Every value in the table below is a calculated one: UPET 0.3.1 was used with PET-OMat-S+D3(BJ) to obtain the density and transverse speed of sound of 14 crystals that contain zinc.

| crystal | density (g/cm³) | transverse speed of sound (km/s) |
|---|---|---|
| Zn4Te3Se (P3m1) | 5.6 | 1.977 |
| ZnHgS2 (P3m1) | 6.1 | 1.862 |
| ZnBeCdHgS4 (Cm) | 5.2 | 2.086 |
| Zn3HgS4 (P3m1) | 5.2 | 2.290 |
| Y4MgZnS8 (F-43m) | 3.5 | 2.663 |
| Zn3Cd3Te4S2 (Pm) | 5.5 | 1.785 |
| Y2ZnS4 (spinel) | 3.8 | 2.690 |
| Zn4Te3Se (P-43m) | 5.6 | 1.944 |
| Zn4TeSe2S (P-42m) | 5.2 | 2.272 |
| Mg3ZnO4 (Pm-3m) | 4.4 | 5.060 |
| Zn3CdO4 (Pmm2) | 5.9 | 2.364 |
| ZnCdSe2 (P3m1) | 5.4 | 1.847 |
| Zn2TeSe (P3m1) | 5.5 | 2.000 |
| Zn4Be2Cd3Hg3S12 (Cm) | 5.2 | 2.079 |

Crystals with a higher density tend to have a lower transverse speed of sound, although the trend is not strict. Not every pair follows this pattern. Compare Zn3CdO4 and ZnCdSe2: Zn3CdO4 has the higher density, 5.9 g/cm³ to 5.4 g/cm³, and still its transverse speed of sound, 2.364 km/s, is higher than the 1.847 km/s of ZnCdSe2. Of all the crystals in the table, ZnHgS2 has the highest density, at 6.1 g/cm³, and Y4MgZnS8 the lowest density, at 3.5 g/cm³.